### Table of minimum direct gaps for crystals of three elements

The minimum direct gaps of 9 crystals of three elements were obtained from PBE+D3(BJ) calculations run in GPAW 26.7.0, and the results are tabulated here. Unlike the other columns, the mean atomic mass followed directly from the chemical formula.

```
crystal             minimum direct gap (eV)  mean atomic mass (u)
Sb4Te3Se3 (Pmn2_1)                     0.45                110.68
Zn5CdSe6 (Amm2)                        0.48                 76.09
Zn2AsBr (P2)                           0.50                 71.40
GaAlSb2 (P-4m2)                        0.60                 85.06
Ga3AlAs4 (P3m1)                        0.62                 66.98
W2SeS3 (Pmm2)                          1.23                 90.47
Al2GaAs3 (I-4m2)                       1.29                 58.08
Si6GeC5 (P31m)                         1.51                 25.10
AlPO4 (I-42m)                          5.50                 20.33
```

The calculated minimum direct gap was largest for AlPO4 (5.50 eV) and smallest for Sb4Te3Se3 (0.45 eV). In most cases, a higher mean atomic mass went with a smaller minimum direct gap. One counterexample was W2SeS3, whose mean atomic mass of 90.47 u was higher than that of Zn2AsBr, at 71.40 u. Its minimum direct gap, 1.23 eV, was nevertheless larger than the 0.50 eV found for Zn2AsBr.